The table covers 10 crystals that contain yttrium. Each row gives density, band gap, mean nearest-neighbour distance and formation energy as calculated with r2SCAN, using VASP.

| crystal | density (g/cm³) | band gap (eV) | mean nearest-neighbour distance (Å) | formation energy (eV/atom) |
|---|---|---|---|---|
| La2YAlO6 (R-3) | 6.236 | 4.845 | 2.0501 | -3.684 |
| Y4Ti3SnO14 (R-3m) | 5.296 | 3.509 | 2.0309 | -3.499 |
| YIn3O6 (Pm) | 6.995 | 2.020 | 2.1747 | -2.280 |
| YSc4InN6 (C2/m) | 5.295 | 1.185 | 2.2442 | -1.766 |
| Y2ScAlN4 (I4/mmm) | 5.032 | 0.834 | 2.2588 | -1.634 |
| Y6AlGaC2 (R-3m) | 4.699 | 0.000 | 2.6354 | -0.622 |
| Ca2YPC (P4/mmm) | 3.153 | 0.000 | 2.6059 | -0.590 |
| YPd2Sb2 (P4/nmm) | 8.201 | 0.000 | 2.7572 | -0.781 |
| YGe2 (P6/mmm) | 6.032 | 0.000 | 2.7420 | -0.536 |
| Y3In2BN6 (P4mm) | 6.159 | 0.000 | 1.9868 | -0.700 |

Of the crystals in the table, 3 contain oxygen. Their mean band gap is 3.458 eV, against 0.288 eV for the others. I see a tendency for the band gap to be smaller in crystals whose formation energy is higher.